We report the density and refractive index of 11 crystals that contain tin. Each value was calculated with PBEsol, as implemented in VASP 6.6.1.

| crystal | density (g/cm³) | long-wavelength refractive index |
|---|---|---|
| HfZnGeSnO6 (R3) | 7.319 | 2.37 |
| Mg2SiSnO6 (Cm) | 4.157 | 1.85 |
| Si2GeSnO8 (I-4m2) | 5.191 | 2.04 |
| Rb2SnCl6 (Fm-3m) | 3.243 | 1.72 |
| Si3SnO8 (P-4) | 2.801 | 1.56 |
| Ge3SnO8 (C222) | 5.688 | 2.03 |
| GeSnO4 (I-4m2) | 5.805 | 2.05 |
| CsRbSnCl6 (F-43m) | 3.417 | 1.72 |
| Sc2SiSnO7 (Cm) | 4.090 | 1.94 |
| HfSnO4 (Pmma) | 4.933 | 1.73 |
| SiGe4SnN8 (R3m) | 6.380 | 2.63 |

- The refractive index is highest for SiGe4SnN8 (2.63) and lowest for Si3SnO8 (1.56).
- The refractive index mostly increases together with the density.
- The trend does not hold for HfSnO4 and Sc2SiSnO7. Although the density of HfSnO4 is higher (4.933 g/cm³ compared with 4.090 g/cm³), its refractive index is lower, at 1.73 against 1.94.